# Calculated formation energy and lattice parameter a of crystals of space group P-3m1 that contain fluorine

We calculate the formation energy and lattice parameter a of 8 crystals of space group P-3m1 that contain fluorine with PBE, using the unnamed plane-wave code, and collect the results in the table below.

```
crystal     formation energy (eV/atom)  a (Å)
Ag3Br2F                        -0.5635  4.070
K2PtF6                         -2.1569  5.911
Rb2RuF6                        -2.3362  6.063
Rb2PtF6                        -2.1649  6.092
Cs4PtRhF12                     -2.2078  6.330
Cs4PtIrF12                     -2.1937  6.349
Cs2PtF6                        -2.1807  6.350
Cs4NbPtF12                     -2.6065  6.402
```

As the lattice parameter a rises, the formation energy tends to fall. Compare Cs2PtF6 and Rb2RuF6: the lattice parameter a is 6.350 Å for Cs2PtF6 and 6.063 Å for Rb2RuF6, while the formation energy is -2.1807 eV/atom and -2.3362 eV/atom. So Cs2PtF6 has the larger lattice parameter a but a higher formation energy. Split the table into the 4 crystals that contain caesium and the rest. The mean lattice parameter a is 6.358 Å in the first group and 5.534 Å in the second. Whether all of these crystals can be made is a question these calculations do not answer. Some exist only on paper.